**Surface energy and mean nearest-neighbour distance across films with (0001) faces**

Here we turn to 10 films with (0001) faces. Their surface energy and mean nearest-neighbour distance, as calculated with PET-OMat-S in UPET, are listed in the table that follows.

| crystal | crystal structure | film | surface energy (J/m²) | mean nearest-neighbour distance (Å) |
|---|---|---|---|---|
| Cu(0001) | hcp | 8.2 Å | 1.408 | 2.549 |
| Mg(0001) | hcp | 7.7 Å | 0.536 | 3.168 |
| Co(0001) | hcp | 4.0 Å | 2.085 | 2.400 |
| Ag(0001) | P6_3/mmc | 12.1 Å | 0.694 | 2.926 |
| TaMo4(0001) | R-3m | 9.1 Å | 2.847 | 2.592 |
| TiGe(0001) | P6_3/mmc | 15.2 Å | 1.150 | 2.522 |
| TaSiGe(0001) | P3_212 | 6.6 Å | 1.700 | 2.624 |
| Zr3CN(0001) | R-3 | 21.1 Å | 2.616 | 2.243 |
| K3P(0001) | P6_3/mmc | 5.1 Å | 0.196 | 3.466 |
| In3Ni2(0001) | P-3m1 | 10.7 Å | 0.940 | 2.654 |

In the table, TaMo4(0001) has the highest surface energy and K3P(0001) the lowest, with values of 2.847 J/m² and 0.196 J/m² respectively. On the whole, crystals with a higher surface energy tend to have a smaller mean nearest-neighbour distance, although the trend is not without exceptions. The tendency does not hold for TaMo4(0001) and Co(0001). With a higher surface energy (2.847 J/m² against 2.085 J/m²), TaMo4(0001) still has a larger mean nearest-neighbour distance (2.592 Å against 2.400 Å). Another case of this kind is TaSiGe(0001) set beside TiGe(0001): the surface energy of TaSiGe(0001) is higher (1.700 J/m² versus 1.150 J/m²), whereas its mean nearest-neighbour distance is larger, 2.624 Å against 2.522 Å for TiGe(0001).